### Calculated birefringence and elastic constant C12 of crystals of space group P4/mmm that contain oxygen

The table below lists the birefringence and elastic constant C12 of 7 crystals of space group P4/mmm that contain oxygen, all calculated with PBE in VASP.

```
crystal    birefringence, extraordinary less ordinary index  C12 (GPa)
BaHfAl2O6                                           -0.1697     166.20
HfAl2PbO6                                           -0.1657     153.76
HfAl2SnO6                                           -0.1767     148.39
HfAl2GeO6                                           -0.1514     128.69
LaLuGa2O6                                            0.0022     125.68
LaGa2BiO6                                           -0.0566     115.91
LiLaTi2O6                                           -0.0318      86.99
```

The birefringence is highest for LaLuGa2O6 (0.0022) and lowest for HfAl2SnO6 (-0.1767). Crystals with a higher birefringence mostly show a lower elastic constant C12, even if a few do not follow this pattern.

A counterexample is provided by BaHfAl2O6 and HfAl2SnO6. With a birefringence of -0.1697, BaHfAl2O6 lies above HfAl2SnO6 at -0.1767, but its elastic constant C12, at 166.20 GPa, is higher than the 148.39 GPa found for HfAl2SnO6. No simple group trend appears in HfAl2GeO6 -0.1514, HfAl2SnO6 -0.1767, HfAl2PbO6 -0.1657: as one element moves down its group, the birefringence does not change monotonically.